Below are 8 crystals that contain germanium. The columns give their volumes per atom. These values come from PBE calculations in the unnamed code. The column for mean atomic mass needs no calculation. It follows directly from the formula.

| crystal | volume per atom (Å³) | mean atomic mass (u) |
|---|---|---|
| Be3GeO (Pm-3m) | 9.60 | 23 |
| SiGe3O8 (P-4) | 16.27 | 31 |
| GeSn2O3 (P4mm) | 17.64 | 60 |
| Ge3SnSe4 (P4/mmm) | 24.09 | 82 |
| Ge2Sb (CdI2 type) | 23.05 | 89 |
| WGe5 (P4/mmm) | 22.17 | 91 |
| Zr2TaGe2 (P4/mmm) | 27.16 | 102 |
| Zr3GeTe4 (P-6m2) | 32.02 | 107 |

Of all crystals here, Zr3GeTe4 has the largest volume per atom. Its value is 32.02 Å³. The smallest volume per atom is that of Be3GeO, at 9.60 Å³. The volume per atom mostly grows with the mean atomic mass. A few crystals may break this pattern.

An exception: WGe5 has a mean atomic mass of 91 u, above the 82 u of Ge3SnSe4. Its volume per atom, 22.17 Å³, is smaller than the 24.09 Å³ of Ge3SnSe4. Split the table by whether the crystals contain oxygen. The 3 that do have a mean volume per atom of 14.50 Å³. The rest have 25.70 Å³.